Calculated density and volume per atom of crystals of space group P4mm

We calculated the density and volume per atom of 19 crystals of space group P4mm with PBE, using the unnamed code, and the results are listed below. The mean atomic mass in the table is not a calculated result. It follows directly from the formula.

```
crystal	mean atomic mass (u)	density (g/cm³)	volume per atom (Å³)
YGa3Te	85.13	5.64	25.08
Si3O2	23.25	3.10	12.46
PtTeSe3	111.92	5.79	32.08
AlInAsP3	51.61	4.30	19.92
BeCd3S4	59.31	4.21	23.40
Hg2H3F	70.53	5.24	22.37
LiCoCl3	34.44	2.39	23.97
NaRuS3	44.05	3.26	22.43
PbTiO3	60.61	7.14	14.10
SnBi3O	152.33	6.22	40.64
InP	72.90	4.52	26.79
LaOs3	177.40	16.52	17.83
BaCu3	81.99	6.18	22.03
Be3Te2O	49.71	4.03	20.50
ZnCd2S3	64.40	4.25	25.19
SnPb3O4	100.54	7.65	21.82
NbIn2P3	69.24	5.66	20.31
Zr3W4Se	136.00	12.06	18.72
K3TaO3	49.46	2.83	29.03
```

Among these crystals, SnBi3O has the largest volume per atom (40.64 Å³) and Si3O2 the smallest (12.46 Å³). Knowing the volume per atom of one of these crystals tells you little about its density. The density of a crystal follows directly from two numbers, the mean atomic mass and the volume per atom. Their ratio, in u per Å³, times 1.6605 is the density in g/cm³.